# Mean nearest-neighbour distance, electron affinity, surface energy and ionisation energy of films with (100) faces

Below are 15 films with (100) faces. For each one the mean nearest-neighbour distance, electron affinity, surface energy and ionisation energy were calculated with PBEsol, using VASP.

| crystal | crystal structure | film | mean nearest-neighbour distance (Å) | electron affinity (eV) | surface energy (J/m²) | ionisation energy (eV) |
|---|---|---|---|---|---|---|
| LiNiO2(100) | C2/m | 9.5 Å | 1.896 | 6.30 | 1.22 | 6.34 |
| TiO2(100) | P4_2/mnm | 13.8 Å | 1.870 | 5.45 | 0.82 | 7.60 |
| MgZn3Hg2O6(100) | C2 | 10.1 Å | 1.958 | 5.14 | 0.63 | 5.89 |
| Mg2SiSnN4(100) | I-4 | 9.4 Å | 1.865 | 5.07 | 2.90 | 5.21 |
| CuSbS2(100) | Pnma | 12.0 Å | 2.331 | 4.85 | 0.47 | 5.11 |
| TaPtSi2(100) | Pmn2_1 | 7.0 Å | 2.450 | 4.61 | 1.95 | 4.65 |
| Ti2CoAuGe2(100) | Pmn2_1 | 7.6 Å | 2.421 | 4.60 | 1.73 | 4.61 |
| BSbO4(100) | I-4 | 9.6 Å | 1.529 | 4.20 | 1.13 | 6.60 |
| HgTe(100) | zinc blende | 6.9 Å | 2.776 | 4.15 | 0.20 | 4.89 |
| Ta2O5(100) | Pmmn | 9.6 Å | 1.916 | 3.87 | 0.82 | 6.14 |
| LiLaBi2(100) | P4/nmm | 4.5 Å | 2.925 | 3.86 | 0.73 | 3.88 |
| CuBiSeO(100) | P4/nmm | 3.9 Å | 2.223 | 3.44 | 0.48 | 3.87 |
| MgF2(100) | rutile | 9.3 Å | 1.950 | 3.06 | 0.77 | 9.52 |
| Mg2Zn3Te5(100) | Imm2 | 4.4 Å | 2.597 | 3.02 | 0.29 | 5.58 |
| CaLi2SiO4(100) | I-42m | 10.1 Å | 1.794 | 2.96 | 1.04 | 6.88 |

LiLaBi2(100) has the largest mean nearest-neighbour distance in the table, 2.925 Å. The smallest mean nearest-neighbour distance belongs to BSbO4(100), with 1.529 Å. The ionisation energy and the mean nearest-neighbour distance mostly move in opposite ways. A crystal with a higher ionisation energy usually has a smaller mean nearest-neighbour distance. Compare HgTe(100) and CuBiSeO(100). The ionisation energy is higher for HgTe(100), 4.89 eV against 3.87 eV. Still, the mean nearest-neighbour distance of HgTe(100) is larger, 2.776 Å against 2.223 Å. The ionisation energy of LiLaBi2(100) is 3.88 eV, close to the 3.87 eV of CuBiSeO(100). The mean nearest-neighbour distance, however, is 2.925 Å for LiLaBi2(100) and 2.223 Å for CuBiSeO(100).